The table below gives the density of states near the Fermi level, c-axis product of resistivity and mean free path and Drude plasma energy of 9 crystals that contain carbon, as calculated with LDA in SIESTA 5.4.2. Structural relaxation had been carried out beforehand with PBEsol. The mean atomic mass is not a result of the calculations but follows directly from the formula.

```
crystal  structure  DOS within 0.2 eV of the Fermi level (states/eV per atom)  c-axis product of resistivity and mean free path (×10⁻¹⁶ Ω m²)  mean atomic mass (u)  Drude plasma energy (eV)
NbSiC2       P-4m2                                                      0.633                                                            13.6                  36.3                      4.61
NbSiC2         R3m                                                      0.460                                                            12.2                  36.3                      3.86
MoSiC2       P-4m2                                                      0.662                                                             9.3                  37.0                      5.44
TaSiC2        R-3m                                                      0.263                                                             8.7                  58.3                      5.81
TaSiC2       P-4m2                                                      0.511                                                            15.0                  58.3                      4.67
WSiC2          R3m                                                      0.393                                                            24.0                  59.0                      3.60
TiTaC2        R-3m                                                      0.295                                                             9.2                  63.2                      6.15
TiWC          P3m1                                                      0.364                                                            35.0                  81.2                      1.73
HfWC          P3m1                                                      0.376                                                            44.4                 124.8                      1.60
```

The Drude plasma energy ranges from 1.60 eV for HfWC to 6.15 eV for TiTaC2. Where the c-axis product of resistivity and mean free path is larger, the Drude plasma energy is mostly lower. An exception is seen with TaSiC2 (P-4m2) and NbSiC2 (R3m): TaSiC2 (P-4m2) has the larger c-axis product of resistivity and mean free path (15.0 ×10⁻¹⁶ Ω m² against 12.2 ×10⁻¹⁶ Ω m²), yet its Drude plasma energy (4.67 eV) is higher than that of NbSiC2 (R3m) (3.86 eV). For the 3 crystals that contain tungsten, the mean Drude plasma energy is 2.31 eV. For the remaining ones, it is 5.09 eV.